Crystals of two elements: density and maximum zone-centre phonon frequency without LO shift

Calculations with vdW-DF in SIESTA supplied the density and maximum zone-centre phonon frequency without LO shift shown for the 11 crystals of two elements in this table.

| crystal | structure | density (g/cm³) | max. phonon at Γ, no LO shift (cm⁻¹) |
|---|---|---|---|
| TiO2 | P4_2/mnm | 4.04 | 763.24 |
| ZrN | rock salt | 6.97 | 457.91 |
| HfN | rock salt | 13.19 | 463.66 |
| Li2Mg | cubic Laves | 1.05 | 506.94 |
| BaF2 | Pnma | 5.15 | 325.68 |
| HfS2 | Pca2_1 | 6.51 | 372.37 |
| CoSi | P2_13 | 6.36 | 403.75 |
| ScN | rock salt | 4.14 | 260.27 |
| MgZn2 | cubic Laves | 5.07 | 240.34 |
| WN | wurtzite | 13.43 | 686.20 |
| TaN | WC type | 14.45 | 521.16 |

The density ranges from 1.05 g/cm³ for Li2Mg to 14.45 g/cm³ for TaN. The maximum zone-centre phonon frequency without LO shift and the density show no clear relation in this table.